## Density, volume per atom and formation energy for a set of crystals that contain zirconium

Calculated with SevenNet-0 in SevenNet 0.13.0, the density, volume per atom and formation energy of 7 crystals that contain zirconium are collected in the table below.

| crystal | structure | density (g/cm³) | volume per atom (Å³) | formation energy (eV/atom) |
|---|---|---|---|---|
| ZrTa2C3 | P-3m1 | 11.45 | 11.822 | -0.75 |
| Zr3Nb3Hg2 | R32 | 9.70 | 20.413 | 0.03 |
| ZrNi | Cmcm | 7.41 | 16.790 | -0.43 |
| Zr3HfO8 | I-42m | 6.90 | 11.632 | -3.39 |
| ZrSnO4 | I4_1/a | 6.36 | 11.925 | -2.46 |
| ZrHfTi2O8 | P-4m2 | 6.33 | 10.781 | -3.15 |
| YSc3ZrHfO10 | Cm | 4.72 | 14.379 | -3.54 |

Density and formation energy tend to rise together here, with some exceptions. Against the tendency, ZrTa2C3 shows a higher density than Zr3Nb3Hg2 (11.45 g/cm³ vs. 9.70 g/cm³), while its formation energy is lower (-0.75 eV/atom vs. 0.03 eV/atom). Density ranges from 4.72 g/cm³ for YSc3ZrHfO10 up to 11.45 g/cm³ for ZrTa2C3. Averaged over the 4 crystals that contain oxygen, the density is 6.08 g/cm³, against 9.52 g/cm³ for the rest.